This entry collects distance to the site's neighbours, maximum atomic spin moment and change in volume per atom of 11 sodium-doped crystals, each obtained with PBEsol in the unnamed plane-wave code.

| crystal | crystal structure | defect | mean distance to neighbours (Å) | max. spin moment of an atom (μB) | change in volume (%) |
|---|---|---|---|---|---|
| LiCo2O4 | Imma | Na-doped, cell of 28 atoms | 2.1413 | 2.32 | 2.44 |
| AlN | wurtzite | Na-doped, cell of 48 atoms | 2.2027 | 0.33 | 1.88 |
| BiFeO3 | R3c | Na-doped, cell of 40 atoms | 2.2176 | 3.54 | 0.72 |
| MgGeO3 | R-3 | Na-doped, cell of 40 atoms | 2.2342 | 0.09 | 1.62 |
| SiO2 | P3_221 | Na-doped, cell of 27 atoms | 2.2570 | 0.38 | 6.90 |
| HfO2 | P2_1/c | Na-doped, cell of 24 atoms | 2.3324 | 0.63 | 2.51 |
| ZrO2 | P2_1/c | Na-doped, cell of 24 atoms | 2.3410 | 0.69 | 2.23 |
| Ca2Nb2O7 | Fd-3m | Na-doped, cell of 44 atoms | 2.3606 | 0.33 | 0.09 |
| CaO2 | C2/c | Na-doped, cell of 54 atoms | 2.4540 | 0.06 | 0.17 |
| Mg2AlAgS4 | I-42m | Na-doped, cell of 40 atoms | 2.6418 | 0.06 | 1.04 |
| BaTiO3 | R3m | Na-doped, cell of 45 atoms | 2.8207 | 0.04 | -0.96 |

In general, the maximum atomic spin moment is smaller where the distance to the site's neighbours is larger. Compare Na-doped ZrO2 with Na-doped AlN: the distance to the site's neighbours is 2.3410 Å against 2.2027 Å, while the maximum atomic spin moment is 0.69 μB against 0.33 μB, so the maximum atomic spin moment of Na-doped ZrO2 is larger despite its larger distance to the site's neighbours.

With distances to the site's neighbours of 2.2027 Å and 2.2176 Å, Na-doped AlN and Na-doped BiFeO3 are almost alike in distance to the site's neighbours, yet their maximum atomic spin moments differ clearly: 0.33 μB against 3.54 μB. Na-doped BiFeO3 has the largest maximum atomic spin moment in the table (3.54 μB), and Na-doped BaTiO3 has the smallest maximum atomic spin moment (0.04 μB).